**The minimum direct gaps of crystals that contain tin**

This table holds calculated values of the minimum direct gaps for 9 crystals that contain tin, obtained with PBEsol in FLEUR MaX-R8.1. Before these calculations, the crystal structures are relaxed with LDA. The mean atomic mass is given by the formula and is not a calculated result.

```json
[
  {"crystal": "GeSnTe2", "structure": "Cm", "minimum direct gap (eV)": 0.3, "mean atomic mass (u)": 111.6},
  {"crystal": "SnC", "structure": "zinc blende", "minimum direct gap (eV)": 0.9, "mean atomic mass (u)": 65.4},
  {"crystal": "SnO2", "structure": "P4_2/mnm", "minimum direct gap (eV)": 1.1, "mean atomic mass (u)": 50.2},
  {"crystal": "Ge5SnN8", "structure": "R-3m", "minimum direct gap (eV)": 1.5, "mean atomic mass (u)": 42.4},
  {"crystal": "ZrGe2SnO6", "structure": "P4/mmm", "minimum direct gap (eV)": 1.7, "mean atomic mass (u)": 45.1},
  {"crystal": "SnSiO4", "structure": "Cmmm", "minimum direct gap (eV)": 2.3, "mean atomic mass (u)": 35.1},
  {"crystal": "SnSiO3", "structure": "Amm2", "minimum direct gap (eV)": 2.4, "mean atomic mass (u)": 39.0},
  {"crystal": "SnSiO4", "structure": "I4_1md", "minimum direct gap (eV)": 2.6, "mean atomic mass (u)": 35.1},
  {"crystal": "GeSnO3", "structure": "Amm2", "minimum direct gap (eV)": 2.9, "mean atomic mass (u)": 47.9}
]
```

GeSnO3 has the largest minimum direct gap in the table, 2.9 eV, and GeSnTe2 has the smallest, 0.3 eV. The table shows a general tendency for the minimum direct gap to decrease as the mean atomic mass increases, although not in every case. GeSnO3 and SnSiO4 (Cmmm) go against this tendency: GeSnO3 has the higher mean atomic mass (47.9 u against 35.1 u), yet its minimum direct gap is larger (2.9 eV against 2.3 eV). The 6 crystals that contain oxygen have a mean minimum direct gap of 2.2 eV, the others a mean of 0.9 eV.